The table lists 13 crystals that contain tellurium with their density and mean nearest-neighbour distance, calculated with revPBE+D3(BJ) in CP2K. The formula alone fixes the mean atomic mass, so this column is not a calculated result.

\begin{tabular}{lrrr}
\hline
crystal & density (g/cm³) & mean atomic mass (u) & mean nearest-neighbour distance (Å) \\
\hline
Zn2HgTe2Se (I-4m2) & 6.6 & 111 & 2.590 \\
GaCuTe2 (I-42d) & 6.0 & 97 & 2.578 \\
Hg4Te3Se (P-43m) & 7.8 & 158 & 2.745 \\
Zn5TeSe4 (I-4m2) & 5.4 & 77 & 2.467 \\
ZnTe (zinc blende) & 5.8 & 96 & 2.625 \\
CaTe (rock salt) & 4.6 & 84 & 3.124 \\
InCuTe2 (I-42d) & 6.0 & 108 & 2.633 \\
AgBiTeSe (R3m) & 7.0 & 131 & 2.807 \\
CdPbTeSe (P3m1) & 6.1 & 132 & 2.801 \\
ZnCdHg2Te4 (I-42m) & 6.9 & 136 & 2.706 \\
ZnCdTe2 (I-42d) & 5.8 & 108 & 2.676 \\
AgTeSe2 (I4/mmm) & 7.2 & 98 & 2.818 \\
HgCdTe2 (P-4m2) & 6.8 & 142 & 2.818 \\
\hline
\end{tabular}

- Among these crystals, CaTe has the lowest density, 4.6 g/cm³, while that of Hg4Te3Se is highest, 7.8 g/cm³.
- A higher mean atomic mass tends to go with a higher density in this table.
- CdPbTeSe and AgTeSe2 go against this tendency: CdPbTeSe has the higher mean atomic mass (132 u against 98 u), yet its density, 6.1 g/cm³, is lower than that of AgTeSe2, 7.2 g/cm³.
- More room per atom makes CdPbTeSe less dense than AgTeSe2. The volume per atom is 35.592 Å³ for CdPbTeSe and 22.543 Å³ for AgTeSe2, and this more than offsets the higher mean atomic mass of CdPbTeSe.